Computed effective hole mass and density across crystals that contain scandium

Table of effective hole mass and density, calculated with SCAN in VASP 6.6.1, covering 10 crystals that contain scandium.

| crystal | structure | hole mass (mₑ) | density (g/cm³) |
|---|---|---|---|
| ScAl3O6 | Cm | 2.23 | 3.8 |
| ScAlN2 | P4/mmm | 0.32 | 4.1 |
| Sc2CdS4 | I-4 | 2.46 | 3.0 |
| Sc2AlInO6 | P-6m2 | 1.41 | 4.7 |
| LuScO3 | R-3c | 0.85 | 6.7 |
| KScSiO4 | P6_3 | 2.75 | 2.5 |
| YSc3InN5 | Imm2 | 0.46 | 5.5 |
| YScInN3 | I4mm | 0.40 | 6.2 |
| Sc4Au4Ge3Sn | P-43m | 0.23 | 8.9 |
| Sc2AlGaN4 | I-4 | 2.59 | 4.0 |

Of all entries, Sc4Au4Ge3Sn shows the highest density (8.9 g/cm³) and KScSiO4 the lowest (2.5 g/cm³). On the whole, crystals with a larger effective hole mass have a lower density, though not without exception. Against the trend, LuScO3 has a density of 6.7 g/cm³, higher than the 4.1 g/cm³ of ScAlN2, even though its effective hole mass of 0.85 mₑ is larger than the 0.32 mₑ of ScAlN2.